# Point defects in crystals that contain lithium: calculated distance to the site's neighbours, substitution energy and change in volume per atom

This memo covers 17 point defects in crystals that contain lithium. Their distance to the site's neighbours, substitution energy and change in volume per atom come from r2SCAN calculations run in VASP 6.6.1 and are given in the table that follows.

```
crystal,crystal structure,defect,mean distance to neighbours (Å),substitution energy (eV),change in volume (%)
Li2O,antifluorite,"As-doped, cell of 48 atoms",2.31,8.2,6.889
LiNbO3,R3c,"Ca-doped, cell of 40 atoms",2.27,7.8,3.262
LiTaO3,R3c,"As-doped, cell of 40 atoms",1.87,6.6,-2.461
Li3PO4,Pmn2_1,"S-doped, cell of 32 atoms",1.99,4.0,5.771
LiMgP,half-Heusler,"Si-doped, cell of 48 atoms",2.62,3.3,0.965
Li3BN2,P4_2/mnm,"Si-doped, cell of 24 atoms",1.63,3.0,5.892
LiBr,wurtzite,"Cu-doped, cell of 36 atoms",2.47,2.9,-0.520
Li,bcc,"Hf-doped, cell of 54 atoms",3.06,2.4,-1.387
CaLiP,P-62m,"In-doped, cell of 27 atoms",3.11,2.4,2.793
Li2CuP,P6_3/mmc,"Cd-doped, cell of 32 atoms",2.74,2.1,1.649
Li2Mg2BiAs,P-4m2,"In-doped, cell of 24 atoms",3.11,1.5,2.100
LiNbO2,P6_3/mmc,"V-doped, cell of 32 atoms",2.08,0.3,-1.653
LiBi,P4/mmm,"Sn-doped, cell of 32 atoms",3.21,0.2,-0.525
LiInTe2,I-42d,"Ga-doped, cell of 32 atoms",2.64,0.2,-1.293
Li2CdAu,Heusler,"Ag-doped, cell of 32 atoms",2.66,0.2,-0.789
SrLiSb,Pnma,"Te-doped, cell of 24 atoms",3.33,0.0,-0.255
Li5Tl2,R-3m,"In-doped, cell of 28 atoms",3.06,-0.2,-0.153
```

In most rows, a larger distance to the site's neighbours is paired with a lower substitution energy. Treat this as a tendency, not a rule. When In-doped CaLiP and Ga-doped LiInTe2 are compared, the tendency is reversed: In-doped CaLiP has the larger distance to the site's neighbours, 3.11 Å against 2.64 Å, yet its substitution energy is higher, 2.4 eV against 0.2 eV. As-doped Li2O and Si-doped Li3BN2 are a further exception. The distance to the site's neighbours is larger for As-doped Li2O (2.31 Å) than for Si-doped Li3BN2 (1.63 Å), but the substitution energy does not follow, since 8.2 eV for As-doped Li2O is higher than 3.0 eV for Si-doped Li3BN2. Splitting the table by whether the crystals contain oxygen gives a mean distance to the site's neighbours of 2.10 Å for those 5 crystals and 2.80 Å for the rest. The distance to the site's neighbours spans a range from 1.63 Å for Si-doped Li3BN2 up to 3.33 Å for Te-doped SrLiSb. Each defect is taken as neutral, and its energy is given for exchange of atoms with the pure elements.